# Values of mean nearest-neighbour distance and surface energy across films with (10-10) faces

Using SevenNet at the SevenNet-l3i5 level, we calculated the mean nearest-neighbour distance and surface energy of 18 films with (10-10) faces. The table summarizes the results.

```
crystal         crystal structure    film  mean nearest-neighbour distance (Å)  surface energy (J/m²)
CsTlI2(10-10)               P-3m1   9.0 Å                               3.4936                   0.06
Sc(10-10)                     hcp  11.5 Å                               3.1971                   1.21
CdTe(10-10)              wurtzite   4.0 Å                               2.8141                   0.14
LaInPd2(10-10)           P6_3/mmc  12.0 Å                               2.8095                   0.98
Al(10-10)                     hcp   9.8 Å                               2.7961                   0.68
RhBi(10-10)             NiAs type  10.9 Å                               2.7555                   0.70
MgTe(10-10)                P6_3mc   8.0 Å                               2.7372                   0.33
YGaPt(10-10)                P-62m   6.3 Å                               2.7334                   1.14
PtRh(10-10)                  R-3m   3.9 Å                               2.6332                   1.69
Cu5Pt(10-10)                P-3m1   6.8 Å                               2.4839                   1.57
GaAs(10-10)              wurtzite  10.6 Å                               2.4426                   0.47
AlNi(10-10)                  R-3m   5.5 Å                               2.4223                   1.75
NbFe2(10-10)             P6_3/mmc   4.1 Å                               2.3910                   1.98
CoNiSi4(10-10)               R-3m   4.4 Å                               2.2435                   1.59
ScNbC2(10-10)                R-3m   3.7 Å                               2.1542                   2.40
Ti3CN2(10-10)               P-3m1  10.4 Å                               2.0198                   2.83
GaInO3(10-10)            P6_3/mmc  11.5 Å                               1.9917                   0.90
NbSiC2(10-10)              P6_3mc   5.5 Å                               1.9172                   1.76
```

At the extremes of mean nearest-neighbour distance lie CsTlI2(10-10), with 3.4936 Å, and NbSiC2(10-10), with 1.9172 Å. A higher surface energy mostly goes with a smaller mean nearest-neighbour distance. The trend does not hold for Sc(10-10) and GaAs(10-10). Although the surface energy of Sc(10-10) is higher (1.21 J/m² versus 0.47 J/m²), its mean nearest-neighbour distance, 3.1971 Å, is larger than that of GaAs(10-10), 2.4426 Å.